**Band gap, ionisation energy and electron affinity of sheets that contain selenium**

The following table holds calculated values. It gives the band gap, ionisation energy and electron affinity for 7 sheets that contain selenium. The calculations used LDA in SIESTA.

| crystal | form | band gap (eV) | ionisation energy (eV) | electron affinity (eV) |
|---|---|---|---|---|
| Ga3Se2S | single layer | 2.341 | 6.04 | 3.7 |
| VReSe4 | single layer | 1.125 | 5.44 | 4.3 |
| ZrPtSnSe6 | single layer | 0.636 | 5.81 | 5.2 |
| Sb4Te5Se | single layer | 0.605 | 5.14 | 4.5 |
| As2Se3 | 3 layers | 0.307 | 5.37 | 5.1 |
| PtSe2 | 2 layers | 0.206 | 5.15 | 4.9 |
| TiSnSe4 | 2 layers | 0.000 | 5.79 | 5.7 |

The largest band gap belongs to Ga3Se2S. The smallest band gap belongs to TiSnSe4. In most cases, the crystal with the larger electron affinity has the smaller band gap. ZrPtSnSe6 and PtSe2 go against this tendency. The electron affinity of ZrPtSnSe6 is larger, at 5.2 eV against 4.9 eV. Yet its band gap is larger, at 0.636 eV against 0.206 eV.